# Calculated band gaps of crystals of space group Cmmm that contain oxygen

Below are the band gaps of 11 crystals of space group Cmmm that contain oxygen, as calculated using AM05 in ABINIT. The crystal structures were relaxed beforehand with PBE. Mean atomic mass is included for reference. It is set by the formula and is not a calculated quantity.

| crystal | band gap (eV) | mean atomic mass (u) |
|---|---|---|
| Si3SnO8 | 3.047 | 27.6 |
| Hf3SnO8 | 2.653 | 65.2 |
| HfSiO4 | 1.790 | 45.1 |
| SnSiO4 | 1.727 | 35.1 |
| HfTeO4 | 1.386 | 61.7 |
| ZrSiO4 | 1.338 | 30.6 |
| TiSiO4 | 1.048 | 23.3 |
| Ge3SnO8 | 0.835 | 38.7 |
| Mg3HgO4 | 0.642 | 42.2 |
| SnTeO4 | 0.563 | 51.7 |
| SiTeO4 | 0.347 | 36.6 |

For band gap, the extremes are Si3SnO8 at 3.047 eV and SiTeO4 at 0.347 eV, the former being the largest and the latter the smallest in the table. Comparing mean atomic mass with band gap across the table shows no obvious pattern. Down one group of the periodic table, the band gap climbs step by step: TiSiO4 1.048 eV, ZrSiO4 1.338 eV, HfSiO4 1.790 eV.